**Change in volume per atom and gap between filled and empty levels of point defects in crystals that contain oxygen**

Each row is one of 10 point defects in crystals that contain oxygen. The columns give the change in volume per atom and gap between filled and empty levels. These are calculated values, obtained with r2SCAN+D4 in the unnamed plane-wave code.

```
crystal       crystal structure                      defect  change in volume (%)  gap between filled and empty levels (eV)
Na3ClO                    Pm-3m  Br-doped, cell of 40 atoms                   0.6                                     2.748
Ag3SO4F                   P-43m  Na-doped, cell of 36 atoms                  −0.7                                     1.326
Ca2SiO4                  I4/mmm                       5% Se                   8.5                                     4.566
CdHClO                   P6_3mc   P-doped, cell of 32 atoms                   5.7                                     0.000
Bi2S2O                     Cmme  Te-doped, cell of 30 atoms                   3.3                                     0.919
CaZn3O4                     R3m                     6.25% F                   1.9                                     0.000
Li2O               antifluorite   K-doped, cell of 48 atoms                   6.5                                     5.757
ZnO                    wurtzite                    12.5% Mg                   0.0                                     1.560
LiO                    P6_3/mmc  Mg-doped, cell of 32 atoms                   2.7                                     0.000
Sr2ZnCu2S2O2             I4/mmm                      10% Cl                   4.6                                     0.000
```

The gap between filled and empty levels does not follow the change in volume per atom in any clear way in these data. Ca2SiO4 with 5% Se has the largest change in volume per atom in the table, 8.5 %. Na-doped Ag3SO4F has the smallest change in volume per atom, −0.7 %.